In this section I turn to 7 crystals of space group R3m that contain antimony. Their elastic constant C11 and maximum zone-centre phonon frequency without LO shift, as listed below, come from calculations with PET-MAD-S 1.6 that I carried out in UPET.

```
crystal      C11 (GPa)  max. phonon at Γ, no LO shift (cm⁻¹)
Ga2In2SbAs3         98                                 260.0
B5SbAsP3           333                                 782.6
In5SbAsP3           97                                 326.3
ZnSnSbAs            92                                 227.3
CdSnBiSb            66                                 184.2
Al5SbAsP3          127                                 458.4
Ga5SbAsP3          129                                 372.4
```

The elastic constant C11 ranges from 66 GPa for CdSnBiSb to 333 GPa for B5SbAsP3. On the whole, crystals with a higher maximum zone-centre phonon frequency without LO shift also have a higher elastic constant C11, although the rule is not without exceptions. A counterexample: In5SbAsP3 (maximum zone-centre phonon frequency without LO shift 326.3 cm⁻¹, elastic constant C11 97 GPa) and Ga2In2SbAs3 (maximum zone-centre phonon frequency without LO shift 260.0 cm⁻¹, elastic constant C11 98 GPa). The maximum zone-centre phonon frequency without LO shift of In5SbAsP3 is higher, yet its elastic constant C11 is lower. Among the crystals that contain phosphorus, of which there are 4, the elastic constant C11 averages 172 GPa, while among the rest it averages 85 GPa.